Density of states near the Fermi level and maximum atomic spin moment for a set of single layers that contain selenium

Below are calculated values of the density of states near the Fermi level and maximum atomic spin moment for 13 single layers that contain selenium. The method is PBE, and the program is Quantum ESPRESSO 7.5.

| crystal | DOS within 0.2 eV of the Fermi level (states/eV per atom) | max. spin moment of an atom (μB) |
|---|---|---|
| Ti2ReSn2Se10 | 0.505 | 0.30 |
| VW2SeS5 | 0.329 | 0.44 |
| V2TeSeS2 | 0.436 | 0.74 |
| Fe2SeS2 | 1.035 | 0.87 |
| Fe2SbPSe6 | 0.829 | 0.92 |
| CoSb2Se4 | 0.443 | 1.00 |
| VSnSe2S2 | 0.516 | 1.00 |
| HfVSe2S2 | 0.467 | 1.14 |
| ZrVSe4 | 0.502 | 1.23 |
| HfVTe2Se2 | 0.519 | 1.40 |
| V2SbPSe6 | 0.797 | 1.80 |
| CoCuTeSe | 0.809 | 1.87 |
| Mn2SeS2 | 0.459 | 3.57 |

In this table, the maximum atomic spin moment and the density of states near the Fermi level show no clear relation. The maximum atomic spin moment ranges from 0.30 μB for Ti2ReSn2Se10 to 3.57 μB for Mn2SeS2.